Computed effective hole mass, minimum direct gap and formation energy across crystals of space group Cm that contain sulfur

For 8 crystals of space group Cm that contain sulfur, the effective hole mass, minimum direct gap and formation energy were calculated with PBEsol, using GPAW, and the results are collected in the table. Mean atomic masses were worked out from the formulas and do not depend on the method of calculation.

| crystal | hole mass (mₑ) | minimum direct gap (eV) | mean atomic mass (u) | formation energy (eV/atom) |
|---|---|---|---|---|
| Zn2BeHg3S6 | 0.2 | 0.535 | 77.83 | -0.492 |
| Mg2ZnHgS4 | 0.6 | 1.559 | 55.35 | -0.958 |
| Cd4TeS3 | 0.2 | 0.363 | 84.18 | -0.543 |
| ZnCd6Te6S | 0.1 | 0.575 | 109.82 | -0.407 |
| Zn5CdSe3S3 | 0.3 | 1.361 | 64.37 | -0.709 |
| Zn2Cd2SeS3 | 0.3 | 1.201 | 66.34 | -0.673 |
| Cd4Pb4SeS7 | 0.5 | 1.565 | 98.86 | -0.469 |
| Cd7HgS8 | 0.3 | 0.847 | 77.75 | -0.588 |

The effective hole mass spans from 0.1 mₑ for ZnCd6Te6S to 0.6 mₑ for Mg2ZnHgS4. Crystals with a larger effective hole mass tend to have a larger minimum direct gap as well. The tendency does not hold for Cd4TeS3 compared with ZnCd6Te6S. With 0.2 mₑ its effective hole mass is larger than the 0.1 mₑ of ZnCd6Te6S, while its minimum direct gap of 0.363 eV is smaller than 0.575 eV.